## Ionisation energy and electron affinity across films that contain hafnium

The table lists ionisation energy and electron affinity for 10 films that contain hafnium, calculated with PBEsol in CP2K 2026.2. Before the calculations, each structure was relaxed with r2SCAN.

| crystal | crystal structure | film | ionisation energy (eV) | electron affinity (eV) |
|---|---|---|---|---|
| HfO2(110) | I4_1/amd | 4.2 Å | 5.4 | 2.388 |
| Hf2N2O(001) | C2/c | 7.2 Å | 7.1 | 4.063 |
| HfMoN2O2(110) | C2/m | 7.5 Å | 6.9 | 5.065 |
| MgHfIn2O6(11-20) | P-3m1 | 3.5 Å | 6.3 | 4.201 |
| MgHf2O5(001) | Cmcm | 15.5 Å | 5.4 | 1.710 |
| ZrHf3O8(100) | Cmmm | 6.8 Å | 7.4 | 3.488 |
| HfSiC2(11-20) | R3m | 5.0 Å | 3.7 | 3.639 |
| HfSi2C3(110) | Cmc2_1 | 14.9 Å | 3.7 | 3.323 |
| Sr2HfSiO6(110) | Fm-3m | 8.2 Å | 5.3 | 4.037 |
| HfTe2(001) | Fd-3m | 11.3 Å | 5.1 | 5.078 |

Hf2N2O(001) and Sr2HfSiO6(110) match closely in electron affinity, at 4.063 eV and 4.037 eV, while their ionisation energy values, 7.1 eV and 5.3 eV, are clearly apart. The ionisation energy varies without clear regard to the electron affinity. The 7 crystals that contain oxygen have a mean ionisation energy of 6.3 eV, the others one of 4.2 eV.